Below are the minimum direct gap, electron affinity and ionisation energy of 6 films that contain antimony, each calculated with RPBE using VASP. All calculations start from structures relaxed with PBEsol.

```
crystal         crystal structure    film  minimum direct gap (eV)  electron affinity (eV)  ionisation energy (eV)
GaInSb2(11-20)               P3m1   8.9 Å                     1.19                   3.673                    4.66
Ga3Sb2As(100)                Imm2   8.4 Å                     0.93                   3.781                    4.57
Ga2SbAs(11-20)                R3m   8.3 Å                     1.00                   3.801                    4.63
AlBSbAs(11-20)                R3m   3.8 Å                     1.35                   3.900                    5.19
Al3Ga2Sb5(100)                 C2  19.4 Å                     0.62                   3.923                    4.48
AlSb(110)             zinc blende  13.1 Å                     1.27                   4.098                    4.75
```

Ranking the crystals by ionisation energy gives the same ranking as by minimum direct gap, with no exceptions. For ionisation energy, the range runs from 4.48 eV for Al3Ga2Sb5(100) up to 5.19 eV for AlBSbAs(11-20).